For 13 point defects in crystals that contain iridium we list here the change in volume per atom, density of states near the Fermi level and distance to the site's neighbours, which were obtained from calculations with HSE06, carried out in the unnamed plane-wave code.

```
crystal    crystal structure                      defect  change in volume (%)  DOS within 0.4 eV of the Fermi level (states/eV per atom)  mean distance to neighbours (Å)
NbIr                  P4/mmm  Ta-doped, cell of 32 atoms                  0.11                                                       0.65                            2.819
La8Pt5Ir                 I-4                    12.5% Hf                 -2.85                                                       0.59                            2.774
Nb3Ir                  Pm-3n                    12.5% Pt                  0.16                                                       0.54                            2.888
TiIr3             Cu3Au type  Ta-doped, cell of 32 atoms                  0.52                                                       0.49                            2.726
Ir3Mo               P6_3/mmc                    16.7% Nb                  0.51                                                       0.45                            2.736
LaGa2PtIr               Cmme  Sn-doped, cell of 30 atoms                  1.29                                                       0.43                            2.608
Ir3W                P6_3/mmc  Ru-doped, cell of 24 atoms                 -0.22                                                       0.41                            2.709
IrO2                  rutile                    6.25% Se                  0.32                                                       0.37                            1.975
BaGa6Ir               P4/mmm   K-doped, cell of 32 atoms                 -0.26                                                       0.33                            3.465
AlIr               CsCl type                    3.12% Pb                  1.38                                                       0.27                            2.677
Ba2IrO4               I4/mmm  Se-doped, cell of 35 atoms                  4.32                                                       0.27                            2.432
Ti3In3Ir2              P-62m  Mo-doped, cell of 24 atoms                 -0.45                                                       0.26                            2.883
Al3Ir               P6_3/mmc                      25% Pt                  0.53                                                       0.14                            2.683
```

The change in volume per atom and the distance to the site's neighbours tend to run in opposite directions: where the change in volume per atom is larger, the distance to the site's neighbours is mostly smaller. The tendency does not hold everywhere. Compared with La8Pt5Ir with 12.5% Hf, Nb3Ir with 12.5% Pt has the larger change in volume per atom (0.16 % against -2.85 %) but a distance to the site's neighbours that is larger, 2.888 Å against 2.774 Å. The distances to the site's neighbours range from 1.975 Å for IrO2 with 6.25% Se up to 3.465 Å for K-doped BaGa6Ir.